For 10 films with (010) faces, mean nearest-neighbour distance and surface energy were calculated with PET-OMat-S in UPET. The table sums up what came out.

```
crystal       crystal structure    film  mean nearest-neighbour distance (Å)  surface energy (J/m²)
TiVSi4(010)                Amm2   7.0 Å                               2.4624                   1.83
TiTaSi4(010)               Amm2   7.1 Å                               2.4873                   1.84
TiSi(010)                  Cmmm  12.4 Å                               2.6383                   1.03
ThWB4(010)                 Cmmm   4.8 Å                               2.0470                   2.14
Si5GeC2(010)                 Cm   7.1 Å                               1.8883                   1.04
Pt2SiGe(010)             P2_1/m   3.6 Å                               2.4470                   0.81
Ga3As2P(010)               Imm2  17.8 Å                               2.4175                   0.56
W3Si5Ge(010)               Fmm2  13.7 Å                               2.5606                   2.04
CoPdSi2(010)             P2_1/m   4.9 Å                               2.2628                   1.65
Ni2SiGe(010)             Pmn2_1  15.8 Å                               2.3266                   1.54
```

For mean nearest-neighbour distance, the range runs from 1.8883 Å for Si5GeC2(010) up to 2.6383 Å for TiSi(010). We could not find any clear link between mean nearest-neighbour distance and surface energy in these results. TiVSi4(010) and Pt2SiGe(010) have nearly the same mean nearest-neighbour distance (2.4624 Å and 2.4470 Å), but their values for surface energy differ clearly: 1.83 J/m² against 0.81 J/m².